### Computed lattice parameter c and maximum zone-centre phonon frequency without LO shift of crystals of space group I4_1/amd that contain nitrogen

The table below lists lattice parameter c and maximum zone-centre phonon frequency without LO shift for 9 crystals of space group I4_1/amd that contain nitrogen, all calculated with r2SCAN in VASP 6.6.1.

```json
[
  {"crystal": "HfCdN2", "c (Å)": 9.94, "max. phonon at Γ, no LO shift (cm⁻¹)": 542.47},
  {"crystal": "YScN2", "c (Å)": 9.38, "max. phonon at Γ, no LO shift (cm⁻¹)": 494.70},
  {"crystal": "YInN2", "c (Å)": 9.33, "max. phonon at Γ, no LO shift (cm⁻¹)": 505.76},
  {"crystal": "LuInN2", "c (Å)": 9.29, "max. phonon at Γ, no LO shift (cm⁻¹)": 511.67},
  {"crystal": "ScInN2", "c (Å)": 9.14, "max. phonon at Γ, no LO shift (cm⁻¹)": 522.26},
  {"crystal": "MgHfN2", "c (Å)": 9.12, "max. phonon at Γ, no LO shift (cm⁻¹)": 584.40},
  {"crystal": "Ti2N", "c (Å)": 8.86, "max. phonon at Γ, no LO shift (cm⁻¹)": 630.05},
  {"crystal": "YAlN2", "c (Å)": 8.56, "max. phonon at Γ, no LO shift (cm⁻¹)": 658.51},
  {"crystal": "YGaN2", "c (Å)": 8.54, "max. phonon at Γ, no LO shift (cm⁻¹)": 646.54}
]
```

In most cases a higher maximum zone-centre phonon frequency without LO shift goes along with a smaller lattice parameter c. The trend breaks for HfCdN2 and YInN2. With 542.47 cm⁻¹ against 505.76 cm⁻¹, the maximum zone-centre phonon frequency without LO shift of HfCdN2 is higher, while its lattice parameter c of 9.94 Å is larger than the 9.33 Å of YInN2. HfCdN2 comes out on top for lattice parameter c with 9.94 Å, while YGaN2 sits at the bottom with 8.54 Å. For YAlN2 8.56 Å, YGaN2 8.54 Å, YInN2 9.33 Å, with one element stepping down the periodic table, the lattice parameter c does not follow a single direction.